## Computed band gaps for crystals of space group Cc

The band gaps of 6 crystals of space group Cc were calculated with PBEsol+D3(BJ) in GPAW 26.7.0, and the results are collected in the following table. The calculations were performed on structures relaxed beforehand with PBEsol. The mean atomic mass is not a result of the calculations but follows directly from the chemical formula.

<table>
<tr><th>crystal</th><th>band gap (eV)</th><th>mean atomic mass (u)</th></tr>
<tr><td>ZnSiS3</td><td>2.45</td><td>38</td></tr>
<tr><td>SiGeN2O</td><td>3.86</td><td>29</td></tr>
<tr><td>SiO2</td><td>6.36</td><td>20</td></tr>
<tr><td>AlGa2N3</td><td>2.56</td><td>35</td></tr>
<tr><td>AlGaInN3</td><td>1.31</td><td>42</td></tr>
<tr><td>Cu2SnS3</td><td>0.00</td><td>57</td></tr>
</table>

- The largest band gap in the table belongs to SiO2 (6.36 eV), the smallest band gap to Cu2SnS3 (0.00 eV).
- Here the mean atomic mass runs strictly against the band gap: ordered by one, the crystals appear in reverse order by the other.
- The 3 crystals that contain silicon have a mean band gap of 4.22 eV, compared with 1.29 eV for the others.